Using ABINIT 10.8.3 with RPBE, we obtained the volume per atom and density of 7 crystals of two elements, listed in the table below. The mean atomic mass column is computed from the chemical formula alone.

```
crystal,structure,volume per atom (Å³),density (g/cm³),mean atomic mass (u)
NiSe,NiAs type,16.11,7.1,69
ZrRu,CsCl type,17.83,9.0,96
TaIr3,Cu3Au type,15.27,20.6,189
NbIr3,Cu3Au type,15.25,18.2,167
InN,wurtzite,16.49,6.5,64
ZrIr3,Cu3Au type,15.92,17.4,167
HfIr3,Cu3Au type,15.79,19.9,189
```

At the top of the volume per atom range stands ZrRu with 17.83 Å³. At the bottom stands NbIr3 with 15.25 Å³. The table shows a tendency for the volume per atom to drop as the density rises. An exception appears between ZrRu (density 9.0 g/cm³, volume per atom 17.83 Å³) and NiSe (density 7.1 g/cm³, volume per atom 16.11 Å³). The density is higher for ZrRu, but its volume per atom is larger. ZrRu is denser than NiSe although its volume per atom is larger. The reason is that its atoms are heavier on average: 96 u against 69 u.

RPBE usually gives volumes slightly larger than measured, and so densities slightly too low.